### Table of mean nearest-neighbour distance and density for crystals of space group Imma

Table lists 12 crystals of space group Imma with mean nearest-neighbour distance and density, calculated with PBEsol in Quantum ESPRESSO. Mean atomic mass: taken from the formula, not computed.

```json
[
  {"crystal": "RuW", "mean atomic mass (u)": 142.5, "mean nearest-neighbour distance (Å)": 2.6073, "density (g/cm³)": 15.940},
  {"crystal": "TaVRe", "mean atomic mass (u)": 139.4, "mean nearest-neighbour distance (Å)": 2.6608, "density (g/cm³)": 15.115},
  {"crystal": "BaPbO3", "mean atomic mass (u)": 78.5, "mean nearest-neighbour distance (Å)": 2.2715, "density (g/cm³)": 8.308},
  {"crystal": "Pb2SeS", "mean atomic mass (u)": 131.4, "mean nearest-neighbour distance (Å)": 2.9801, "density (g/cm³)": 8.079},
  {"crystal": "ZrNbN2", "mean atomic mass (u)": 53.0, "mean nearest-neighbour distance (Å)": 2.2241, "density (g/cm³)": 7.915},
  {"crystal": "ZrVMn", "mean atomic mass (u)": 65.7, "mean nearest-neighbour distance (Å)": 2.6225, "density (g/cm³)": 7.348},
  {"crystal": "LaZn2", "mean atomic mass (u)": 89.9, "mean nearest-neighbour distance (Å)": 2.7546, "density (g/cm³)": 7.100},
  {"crystal": "TiNbN2", "mean atomic mass (u)": 42.2, "mean nearest-neighbour distance (Å)": 2.1272, "density (g/cm³)": 7.064},
  {"crystal": "MgZnSnO4", "mean atomic mass (u)": 38.9, "mean nearest-neighbour distance (Å)": 2.0091, "density (g/cm³)": 5.657},
  {"crystal": "CsSnI2Br", "mean atomic mass (u)": 117.1, "mean nearest-neighbour distance (Å)": 3.2205, "density (g/cm³)": 4.477},
  {"crystal": "Si2Sn", "mean atomic mass (u)": 58.3, "mean nearest-neighbour distance (Å)": 2.4278, "density (g/cm³)": 4.037},
  {"crystal": "MgZnGeS4", "mean atomic mass (u)": 41.5, "mean nearest-neighbour distance (Å)": 2.4047, "density (g/cm³)": 3.569}
]
```

CsSnI2Br has the largest mean nearest-neighbour distance in the table, 3.2205 Å. MgZnSnO4 has the smallest, 2.0091 Å. Where the mean nearest-neighbour distance is larger, the mean atomic mass is mostly higher too. Counterexample: mean nearest-neighbour distance of LaZn2 is larger than that of RuW (2.7546 Å, 2.6073 Å), yet the mean atomic mass of LaZn2 is lower (89.9 u, 142.5 u). The mean nearest-neighbour distance of TaVRe (2.6608 Å) is close to that of ZrVMn (2.6225 Å), but their mean atomic mass values are 139.4 u and 65.7 u.

The results do not establish that all these crystals can be prepared. Several may exist only on paper.